**Calculated distance to the site's neighbours and change in volume per atom of point defects in crystals that contain zinc**

The table below collects the distance to the site's neighbours and change in volume per atom of 9 point defects in crystals that contain zinc, all of them calculated with PET-OMat-S in UPET.

\begin{tabular}{lrrrr}
\hline
crystal & crystal structure & defect & mean distance to neighbours (Å) & change in volume (\%) \\
\hline
MgZnO2 & R3m & N-doped, +3\% biaxial strain in the (0001) plane, cell of 28 atoms & 2.0419 & 0.12 \\
MgZn2O3 & Cm & 12.5\% In & 2.1437 & 3.98 \\
Zn3Se2S & P3m1 & P-doped, cell of 24 atoms & 2.3196 & 0.62 \\
ZnS & P6\_3mc & 6.25\% In & 2.5002 & 1.65 \\
ZnSnSeC & I2\_12\_12\_1 & 25\% As & 2.5854 & -0.51 \\
ZnSe & I-4m2 & 12.5\% In, −1\% biaxial strain in the (001) plane & 2.6697 & 4.07 \\
Zn5Au & P-62m & 20\% Al & 2.8195 & 3.03 \\
Zn4TeSe2S & Pmm2 & I-doped, cell of 32 atoms & 2.8372 & 0.98 \\
NaZnSb & P4/nmm & Ag-doped, cell of 24 atoms & 2.8785 & -0.32 \\
\hline
\end{tabular}

As far as this set of crystals is concerned, the distance to the site's neighbours gives no clear indication of the change in volume per atom. With respect to distance to the site's neighbours, Zn5Au with 20% Al and I-doped Zn4TeSe2S are almost alike, at 2.8195 Å and 2.8372 Å, yet the change in volume per atom is 3.03 % for the one and 0.98 % for the other.